In this example, 9 crystals of space group P4_2/mmc are compared. Their volume per atom, lattice parameter c and maximum zone-centre phonon frequency without LO shift were calculated with PET-OMat-S, using UPET. It should be kept in mind that the mean atomic mass follows from the formula and is not a result of the calculations.

```
crystal,volume per atom (Å³),c (Å),"max. phonon at Γ, no LO shift (cm⁻¹)",mean atomic mass (u)
CuO,11.081,5.1586,518,39.77
PdO,12.855,5.3933,604,61.21
ZrH,13.086,4.9461,1295,46.12
LiCuS,14.423,5.4597,467,34.18
AgO,15.059,5.6013,432,61.93
GaAuPd2,15.882,5.8169,222,119.88
InAuPd2,17.252,6.0973,196,131.16
PtS,19.015,6.1208,450,113.57
PdS,19.322,6.0967,389,69.24
```

In general, the maximum zone-centre phonon frequency without LO shift tends to be lower where the lattice parameter c is larger. This is a tendency, not a strict rule. The trend does not hold everywhere. Compared with GaAuPd2, PtS has a larger lattice parameter c (6.1208 Å against 5.8169 Å), but its maximum zone-centre phonon frequency without LO shift is higher (450 cm⁻¹ against 222 cm⁻¹). For ZrH, the maximum zone-centre phonon frequency without LO shift is highest in the table, at 1295 cm⁻¹. For InAuPd2, it is lowest, at 196 cm⁻¹. The table can be split into the 4 crystals that contain palladium and the rest. The mean maximum zone-centre phonon frequency without LO shift is 353 cm⁻¹ for the first group and 632 cm⁻¹ for the second.